Electron affinity, ionisation energy, band gap and surface energy of films that contain gallium

The table lists electron affinity, ionisation energy, band gap and surface energy for 8 films that contain gallium. All values are calculated with PBE in VASP 6.6.1.

| crystal | crystal structure | film | electron affinity (eV) | ionisation energy (eV) | band gap (eV) | surface energy (J/m²) |
|---|---|---|---|---|---|---|
| AlGaInBSb4(010) | Cm | 8.5 Å | 4.001 | 4.8 | 0.78 | 0.26 |
| Li2AlGaO4(010) | C2/m | 4.3 Å | 3.425 | 5.3 | 1.92 | 1.76 |
| Ga4As3P(11-20) | R3m | 10.1 Å | 4.122 | 5.0 | 0.88 | 0.59 |
| Ga2SeS2(100) | Imm2 | 3.7 Å | 3.615 | 6.1 | 2.46 | 0.25 |
| ScAlGaN3(010) | C2/c | 13.9 Å | 2.751 | 4.1 | 1.40 | 1.71 |
| AlGa2SbAs2(010) | Imm2 | 12.5 Å | 4.069 | 4.7 | 0.64 | 0.54 |
| GaIn2AsP2(100) | Imm2 | 8.3 Å | 3.945 | 5.2 | 1.23 | 0.55 |
| Al2Ga2Sb3As(11-20) | R3m | 10.8 Å | 4.140 | 4.8 | 0.62 | 0.47 |

Ga2SeS2(100) tops the table in band gap with 2.46 eV, and Al2Ga2Sb3As(11-20) comes last with 0.62 eV. Crystals with a larger electron affinity mostly have a smaller band gap. Ga2SeS2(100) and ScAlGaN3(010) go against this. Ga2SeS2(100) has the larger electron affinity (3.615 eV against 2.751 eV) but a larger band gap (2.46 eV against 1.40 eV). Averaged over the 3 crystals that contain antimony, band gap is 0.68 eV. The remaining crystals average 1.58 eV.